Using UPET 0.3.1 and PET-OMAD-S, I worked out the longitudinal speed of sound and mean nearest-neighbour distance of 12 crystals of space group I-42d. The results are gathered in the table.

```
crystal	longitudinal speed of sound (km/s)	mean nearest-neighbour distance (Å)
CO2	9.93	1.3937
CuPN2	8.03	1.7586
CuAsN2	6.31	1.8994
CuSbN2	5.18	2.0406
ScInN2	6.06	2.1080
ZnBeS2	6.47	2.1574
ZnGeAs2	4.64	2.4413
Ga2BiP	3.87	2.4598
TlCuSe2	3.35	2.4634
SiGe2Pb	3.85	2.4905
ZnSiSb2	4.22	2.5953
Y2CdS4	4.23	2.6039
```

The longitudinal speeds of sound range from 3.35 km/s for TlCuSe2 up to 9.93 km/s for CO2. Crystals with a larger mean nearest-neighbour distance mostly turn out to have a lower longitudinal speed of sound. The tendency does not hold for Y2CdS4 compared with TlCuSe2. Although the mean nearest-neighbour distance of Y2CdS4 is larger (2.6039 Å against 2.4634 Å), its longitudinal speed of sound, 4.23 km/s, is higher than the 3.35 km/s of TlCuSe2. Consider CuPN2 8.03 km/s, CuAsN2 6.31 km/s, CuSbN2 5.18 km/s. Each step swaps one element for the next one down its group, and each step brings a fall in longitudinal speed of sound.